## Crystals of space group P6_3/mmc: lattice parameter c, elastic constant C33, longitudinal speed of sound and Debye temperature

Calculated values of the lattice parameter c, elastic constant C33, longitudinal speed of sound and Debye temperature follow for 7 crystals of space group P6_3/mmc. The method is LDA, and the program is VASP.

| crystal | c (Å) | C33 (GPa) | longitudinal speed of sound (km/s) | elastic Debye temperature (K) |
|---|---|---|---|---|
| AlCuO2 | 11.180 | 635.2 | 7.713 | 637 |
| NaTaO2 | 11.382 | 276.5 | 6.059 | 545 |
| LiTaO2 | 10.295 | 270.8 | 5.898 | 551 |
| InCuO2 | 11.428 | 371.3 | 5.495 | 344 |
| CaAgAs | 7.539 | 72.5 | 4.432 | 298 |
| SrAgAs | 8.167 | 72.4 | 4.202 | 282 |
| BaAgAs | 8.781 | 71.2 | 3.913 | 252 |

In the table, AlCuO2 has the highest longitudinal speed of sound, at 7.713 km/s, and BaAgAs has the lowest longitudinal speed of sound, at 3.913 km/s. In most cases, a crystal whose longitudinal speed of sound is higher also has a higher Debye temperature. Compare NaTaO2 with LiTaO2: the longitudinal speed of sound is 6.059 km/s and 5.898 km/s, so NaTaO2 has the higher longitudinal speed of sound. The Debye temperature of NaTaO2 (545 K) is nevertheless lower than that of LiTaO2 (551 K). Along CaAgAs 4.432 km/s, SrAgAs 4.202 km/s, BaAgAs 3.913 km/s, the longitudinal speed of sound drops at each step as one element is replaced by the next in its group. Of the crystals in the table, 4 contain oxygen. Their mean longitudinal speed of sound is 6.291 km/s, against 4.182 km/s for the remaining ones.